We calculate the lattice parameter c and Young's modulus of 7 crystals of space group P2_1 that contain platinum with MACE-MPA-0 in MACE, and the table below gives the results.

```
crystal,c (Å),Young's modulus (GPa)
PdPtSiGe,7.105,136
CoPtSiGe,5.586,99
FePtSiGe,5.289,104
Al2CuPt,4.843,143
CoPtSi2,4.789,123
Al2CoPt,4.762,217
Al2NiPt,4.760,191
```

Crystals with a higher Young's modulus mostly have a smaller lattice parameter c. The tendency does not hold for PdPtSiGe and FePtSiGe. Although PdPtSiGe has the higher Young's modulus of the two, 136 GPa against 104 GPa, its lattice parameter c of 7.105 Å is larger than the 5.289 Å of FePtSiGe.